Films that contain tin: electron affinity and ionisation energy

This table holds 9 films that contain tin. For each one it gives the electron affinity and ionisation energy, as calculated with r2SCAN in the unnamed code. The structures used here come from an earlier relaxation with PBE.

| crystal | crystal structure | film | electron affinity (eV) | ionisation energy (eV) |
|---|---|---|---|---|
| Sn4PbTe4Se(110) | I4mm | 12.8 Å | 3.63 | 4.30 |
| Ge2Sn(11-20) | P-3m1 | 8.6 Å, H-capped | 3.81 | 4.64 |
| GeSn(001) | Pmma | 12.5 Å, H-capped | 4.68 | 4.72 |
| PtSn3Te8(10-10) | P-3m1 | 3.7 Å | 4.63 | 4.73 |
| Ge3Sn(11-20) | R3m | 6.4 Å, H-capped | 3.64 | 4.81 |
| CdSnTe3(11-20) | R3m | 8.9 Å | 4.04 | 5.00 |
| ZnSnN2(100) | Pca2_1 | 11.8 Å | 5.03 | 5.16 |
| Cs2SnI6(111) | Fm-3m | 20.9 Å | 5.33 | 5.98 |
| ZnSnO3(001) | C2/m | 15.3 Å | 5.97 | 8.03 |

As a rule, the electron affinity is larger where the ionisation energy is higher. The rule does not always hold. Among the departures from this tendency is Ge3Sn(11-20). Its ionisation energy of 4.81 eV exceeds the 4.72 eV of GeSn(001), whereas its electron affinity (3.64 eV) is smaller than the 4.68 eV found for GeSn(001). ZnSnO3(001) has the highest ionisation energy in the table, 8.03 eV. Sn4PbTe4Se(110) has the lowest, 4.30 eV.